Crystals of space group Cm that contain nitrogen, computed band gap, mean nearest-neighbour distance and density

Calculations with PBEsol in VASP were carried out for 10 crystals of space group Cm that contain nitrogen. The table gives the resulting band gap, mean nearest-neighbour distance and density. Unlike the other columns, the mean atomic mass is not obtained from the calculations but from the composition.

```
crystal      band gap (eV)  mean nearest-neighbour distance (Å)  mean atomic mass (u)  density (g/cm³)
CrMoN3F3               0.0                                 1.77                  30.9             3.58
InBPN                  0.0                                 1.85                  42.7             5.34
SiGeSn2N4              0.6                                 1.89                  49.3             6.23
Y2In3BN6               0.5                                 2.00                  51.4             5.97
Y3Sc2Ga3N8             1.4                                 2.04                  42.4             5.63
Hf2NbVN4               0.0                                 2.12                  69.6            10.92
YScIn4N6               1.3                                 2.13                  56.4             6.01
Hf2Nb3CN4              0.0                                 2.18                  70.4            10.63
Y2Sc2AlInN6            0.7                                 2.23                  41.1             5.67
YScN2                  0.0                                 2.29                  40.5             5.27
```

The mean nearest-neighbour distance and the band gap do not appear to be related in any clear way here. Hf2NbVN4 and YScIn4N6 have nearly the same mean nearest-neighbour distance (2.12 Å and 2.13 Å) but clearly different values of the band gap (0.0 eV and 1.3 eV). The 4 crystals that contain scandium have a mean band gap of 0.8 eV, the remaining ones a mean of 0.2 eV.